The surface energy and work function of 13 films that contain ruthenium were calculated with r2SCAN, using VASP, and are collected in the table.

| crystal | crystal structure | film | surface energy (J/m²) | work function (eV) |
|---|---|---|---|---|
| Ru2Mo(110) | C2/m | 10.5 Å | 3.1 | 4.1 |
| Al4RuMo(100) | Cmmm | 4.5 Å | 1.8 | 4.5 |
| Al2Ru(100) | Fddd | 5.9 Å | 2.6 | 4.5 |
| TiAlCoRu(110) | F-43m | 10.4 Å | 2.8 | 4.5 |
| PtRuSiGe(001) | P2_1 | 4.9 Å | 1.6 | 4.5 |
| RuRe3(100) | Imm2 | 8.2 Å | 3.4 | 4.5 |
| Ta2NbRu3(110) | P4/mmm | 6.4 Å | 2.5 | 4.5 |
| NiRu(11-20) | R-3m | 5.2 Å | 2.8 | 4.6 |
| Ta3Ru(110) | P4/mmm | 6.8 Å | 2.9 | 4.6 |
| TiRu(110) | CsCl type | 10.8 Å | 2.8 | 4.6 |
| Al3Ru4Mo(100) | I4/mmm | 4.2 Å | 2.6 | 4.8 |
| NiRuSi(10-10) | P-62m | 17.3 Å | 2.2 | 5.0 |
| RuB2(100) | Pmmn | 10.0 Å | 2.7 | 5.0 |

In this set, surface energy and work function do not appear to be related in any clear way.